**Maximum gap near the Fermi level and defect formation energy of point defects in crystals that contain barium**

The table lists 7 point defects in crystals that contain barium with their maximum gap near the Fermi level and defect formation energy. All values were calculated with PBEsol in CP2K.

| crystal | crystal structure | defect | max. gap near the Fermi level (eV) | defect formation energy (eV) |
|---|---|---|---|---|
| Ba3ZrSn2O9 | P4/mmm | Li interstitial, cell of 31 atoms | 1.1 | 0.67 |
| BaSrMgTeO6 | F-43m | Mg interstitial, cell of 41 atoms | 1.2 | 2.53 |
| BaSb2O6 | P-31m | O vacancy, cell of 26 atoms | 1.6 | 3.16 |
| BaSrO2 | C2/m | Sr-on-Ba antisite, −3.6% biaxial strain in the (11-20) plane, cell of 36 atoms | 2.2 | -0.66 |
| Ba2SrHfTi2O9 | P3m1 | Sr interstitial, cell of 31 atoms | 2.3 | 5.21 |
| Ba3Sr2Ta2Nb2O15 | P3m1 | O vacancy (site 2 of 5), cell of 23 atoms | 2.3 | 6.47 |
| BaInBO3F2 | P-62c | In vacancy, cell of 47 atoms | 3.3 | 8.21 |

The In vacancy in BaInBO3F2 has the largest maximum gap near the Fermi level in the table, 3.3 eV. The Li interstitial in Ba3ZrSn2O9 has the smallest, 1.1 eV. The table shows a trend. When the defect formation energy is higher, the maximum gap near the Fermi level is mostly larger too. The Sr-on-Ba antisite in BaSrO2 and the Mg interstitial in BaSrMgTeO6 are a counterexample. With 2.53 eV against -0.66 eV, the Mg interstitial in BaSrMgTeO6 has the higher defect formation energy. But its maximum gap near the Fermi level is smaller: 1.2 eV, against 2.2 eV for the Sr-on-Ba antisite in BaSrO2. We treat the defects as neutral. Atoms are exchanged with the pure elements in the energies given.